## Calculated median optical transition energy and reflectance at 589 nm for crystals of four elements

We now look at 10 crystals of four elements. Their median optical transition energy and reflectance at 589 nm, as given below, come from r2SCAN (shifted to the HSE06 gap) calculations carried out in VASP. The mean atomic mass is simply worked out from the formula, so it is not a result of the calculations.

```
crystal,median optical transition energy (eV),reflectance at 589 nm (%),mean atomic mass (u)
Cu2HgGeS4 (I-42m),5.227,27.25,66.1
Ca2ZrTiO6 (P4/mmm),8.579,12.84,31.5
Ba2ZrTiO6 (P4/mmm),9.209,14.34,51.0
SrCaZr2O6 (P4/mmm),9.755,11.07,40.6
Ba2ZrHfO6 (P4/mmm),10.395,11.79,64.0
ZnCdC2N4 (R-3m),8.395,12.52,32.2
ScTaSn2O6 (Fm-3m),6.243,21.05,55.9
BaTa2Bi2O9 (I4/mmm),7.967,15.75,75.8
SrCaSn2O6 (P4/mmm),10.474,9.43,46.1
TaInSn2O6 (Fm-3m),6.238,20.18,62.9
```

- There is a general tendency for the reflectance at 589 nm to be lower in crystals whose median optical transition energy is higher.
- An exception appears with Ba2ZrTiO6 and ZnCdC2N4. The reflectance at 589 nm of Ba2ZrTiO6 is higher (14.34 %, against 12.52 % for ZnCdC2N4), even though Ba2ZrTiO6 has the higher median optical transition energy (9.209 eV, against 8.395 eV).
- The median optical transition energy ranges from 5.227 eV for Cu2HgGeS4 up to 10.474 eV for SrCaSn2O6.
- The 4 crystals that contain zirconium have a mean median optical transition energy of 9.485 eV, while the others have a mean of 7.424 eV.